Each of the 8 point defects in crystals that contain oxygen below appears with its distance to the site's neighbours, change in volume per atom and density of states near the Fermi level. The values come from calculations with r2SCAN in the unnamed plane-wave code.

| crystal | crystal structure | defect | mean distance to neighbours (Å) | change in volume (%) | DOS within 0.4 eV of the Fermi level (states/eV per atom) |
|---|---|---|---|---|---|
| VO2 | rutile | 25% Se | 2.57 | 23.61 | 0.423 |
| K2RuMoO6 | P4/mmm | In-doped, cell of 40 atoms | 2.11 | 3.88 | 0.340 |
| Hf3O | R-3c | Se-doped, cell of 32 atoms | 2.50 | 3.67 | 0.465 |
| NbO | Pm-3m | C-doped, cell of 24 atoms | 2.08 | 0.74 | 0.288 |
| Ti2O3 | R-3c | 4.17% F | 2.18 | 0.67 | 0.562 |
| MgCu2O3 | Pmmn | 16.7% C | 2.09 | -0.60 | 0.329 |
| Ni3O8 | R-3 | N-doped, cell of 33 atoms | 1.36 | -0.80 | 0.254 |
| CaCu2O3 | Pmmn | Sc-doped, cell of 48 atoms | 2.15 | -1.53 | 0.292 |

Of all entries, Ti2O3 with 4.17% F shows the highest density of states near the Fermi level (0.562 states/eV per atom), while N-doped Ni3O8 shows the lowest (0.254 states/eV per atom). On the whole, the density of states near the Fermi level grows with the distance to the site's neighbours: where the distance to the site's neighbours is larger, the density of states near the Fermi level is mostly higher too. VO2 with 25% Se and Ti2O3 with 4.17% F run against this trend: VO2 with 25% Se has the larger distance to the site's neighbours (2.57 Å against 2.18 Å), yet its density of states near the Fermi level is lower, 0.423 states/eV per atom against 0.562 states/eV per atom. The distance to the site's neighbours hardly separates Ti2O3 with 4.17% F from Sc-doped CaCu2O3, at 2.18 Å and 2.15 Å, while the density of states near the Fermi level does, at 0.562 states/eV per atom and 0.292 states/eV per atom.